For 9 crystals of two elements, I give the density of states near the Fermi level and maximum atomic spin moment below. These are calculated values, obtained with PBEsol as implemented in FLEUR MaX-R8.1. I used structures that had already been relaxed with PBE.

```
crystal             DOS within 0.2 eV of the Fermi level (states/eV per atom)  max. spin moment of an atom (μB)
MnSi (zinc blende)                                                      0.634                             2.712
AlCo (P2/m)                                                             0.690                             0.735
AlFe3 (Fm-3m)                                                           0.889                             2.395
BeCo (CsCl type)                                                        0.936                             0.434
MnPd4 (I4/mmm)                                                          1.178                             3.733
ZrCu (CsCl type)                                                        1.415                             0.000
Ni3Pd (Cu3Au type)                                                      1.715                             0.747
CaSm (R-3m)                                                             5.015                             5.893
ErY (WC type)                                                           8.867                             2.333
```

The largest maximum atomic spin moment in the table belongs to CaSm, at 5.893 μB, and the smallest to ZrCu, at 0.000 μB. There is no evident trend connecting the density of states near the Fermi level with the maximum atomic spin moment in these data.